### Computed interlayer binding energy, mean nearest-neighbour distance and band gap for a set of sheets that contain selenium

The table lists the interlayer binding energy, mean nearest-neighbour distance and band gap of 8 sheets that contain selenium, which I calculated with LDA in CP2K.

```
crystal,form,binding energy of the two layers (J/m²),mean nearest-neighbour distance (Å),band gap (eV)
TiSe2,"turned 180°, Se over Se",0.146,2.51,0.00
GaInSe2,"parallel, Se over Se",0.076,2.53,1.22
In2SeS,"parallel, S over Se",0.076,2.56,1.25
TiTeSe,"parallel, Se over Te",0.136,2.58,0.00
MoTeSe,"turned 180°, Te over Mo",0.263,2.58,0.70
GaSbSe2S,"parallel, Se over S",0.107,2.60,0.40
InSe,"turned 180°, Se over Se",0.076,2.62,1.20
Sc2GeTe2Se2,"parallel, Se over Te",0.112,2.68,0.00
```

For the 3 crystals that contain indium, the interlayer binding energy averages 0.076 J/m², while the others average 0.153 J/m². The interlayer binding energy and the band gap tend to run against each other: a higher interlayer binding energy mostly comes with a smaller band gap. MoTeSe and Sc2GeTe2Se2 go against this. MoTeSe has the higher interlayer binding energy of the two (0.263 J/m² against 0.112 J/m²), but its band gap of 0.70 eV is larger than the 0.00 eV of Sc2GeTe2Se2.